## Crystals of space group C222, with calculated band gaps

Calculations with rSCAN in GPAW gave the band gaps of 12 crystals of space group C222, which are collected in the table. The structures used were those relaxed previously with r2SCAN, a separate method. Unlike the other columns, the mean atomic mass was not calculated but derived from the formula.

```
crystal       mean atomic mass (u)  band gap (eV)
Ti2TaSi6                      49.5           0.00
Mg2ZnCd3Te6                  101.4           1.76
Si2SnO6                       30.1           3.99
TiGe2O6                       32.1           4.71
Si2GeO6                       25.0           5.39
GaInSb2                      107.0           0.00
Ti2WSi6                       49.8           0.00
TiSi2O6                       22.2           4.65
Ti2MoSi6                      40.0           0.00
Al4Cu2AsPSe4                  54.7           1.21
Ti2GeO6                       29.4           4.20
Si2CO6                        18.2           6.69
```

In general, the mean atomic mass is lower where the band gap is larger. An exception is found in Mg2ZnCd3Te6 and Ti2MoSi6: the band gap of Mg2ZnCd3Te6 is larger (1.76 eV against 0.00 eV), but its mean atomic mass of 101.4 u is higher than the 40.0 u of Ti2MoSi6. Averaged over the 6 crystals that contain oxygen, the band gap is 4.94 eV, against 0.49 eV for the remaining crystals.